The maximum zone-centre phonon frequency without LO shift and Poisson's ratio of crystals of space group P2/m

The table below holds the maximum zone-centre phonon frequency without LO shift and Poisson's ratio of 7 crystals of space group P2/m, obtained from PET-OMAD-S calculations performed in UPET.

| crystal | max. phonon at Γ, no LO shift (cm⁻¹) | Poisson's ratio |
|---|---|---|
| Zr2HfTiN4 | 584.44 | 0.27 |
| BaCaSi4 | 433.18 | 0.25 |
| NbMo3 | 255.33 | 0.35 |
| Cu3PtSn4 | 249.99 | 0.33 |
| NbW3 | 234.13 | 0.33 |
| Ag3PtSn4 | 198.66 | 0.38 |
| Au3PtSn4 | 186.34 | 0.37 |

Crystals with a higher maximum zone-centre phonon frequency without LO shift tend to have a lower Poisson's ratio. The trend does not hold for NbMo3 and NbW3. Although the maximum zone-centre phonon frequency without LO shift of NbMo3 is higher (255.33 cm⁻¹ versus 234.13 cm⁻¹), its Poisson's ratio, 0.35, is higher than that of NbW3, 0.33.

Averaged over the 3 crystals that contain platinum, the maximum zone-centre phonon frequency without LO shift is 211.66 cm⁻¹. The remaining crystals average 376.77 cm⁻¹. The maximum zone-centre phonon frequency without LO shift drops steadily as one element descends its group: Cu3PtSn4 249.99 cm⁻¹, Ag3PtSn4 198.66 cm⁻¹, Au3PtSn4 186.34 cm⁻¹.